**Mean nearest-neighbour distance and elastic constant C12 in crystals that contain hafnium, calculated values**

The table lists 9 crystals that contain hafnium. For each crystal it gives the mean nearest-neighbour distance and elastic constant C12. All values were calculated with PET-OMat-S in UPET 0.3.1.

```json
[
  {"crystal": "HfTiV2C2N2 (P4/mmm)", "mean nearest-neighbour distance (Å)": 2.08, "C12 (GPa)": 167.89},
  {"crystal": "ZrHf3N4 (R-3m)", "mean nearest-neighbour distance (Å)": 2.26, "C12 (GPa)": 150.09},
  {"crystal": "HfTiTa2Nb2C6 (P3m1)", "mean nearest-neighbour distance (Å)": 2.23, "C12 (GPa)": 149.20},
  {"crystal": "ZrHf4C5 (I4/mmm)", "mean nearest-neighbour distance (Å)": 2.32, "C12 (GPa)": 141.59},
  {"crystal": "ScHfNi4 (F-43m)", "mean nearest-neighbour distance (Å)": 2.58, "C12 (GPa)": 123.34},
  {"crystal": "ZrHfAs3Se (P4mm)", "mean nearest-neighbour distance (Å)": 2.80, "C12 (GPa)": 98.05},
  {"crystal": "Zr2HfZn (Heusler)", "mean nearest-neighbour distance (Å)": 2.98, "C12 (GPa)": 94.29},
  {"crystal": "ZrHfFe4 (P-6m2)", "mean nearest-neighbour distance (Å)": 2.60, "C12 (GPa)": 57.39},
  {"crystal": "HfAs (rock salt)", "mean nearest-neighbour distance (Å)": 2.71, "C12 (GPa)": 37.26}
]
```

The elastic constant C12 mostly falls as the mean nearest-neighbour distance grows. A few crystals may break this pattern. An exception: ZrHfAs3Se has a mean nearest-neighbour distance of 2.80 Å, above the 2.60 Å of ZrHfFe4. Its elastic constant C12, 98.05 GPa, is higher than the 57.39 GPa of ZrHfFe4.

The largest mean nearest-neighbour distance belongs to Zr2HfZn, with 2.98 Å. The smallest belongs to HfTiV2C2N2, with 2.08 Å. The mean nearest-neighbour distance hardly differs between ScHfNi4 and ZrHfFe4. It is 2.58 Å and 2.60 Å. The elastic constant C12 is clearly different, at 123.34 GPa and 57.39 GPa.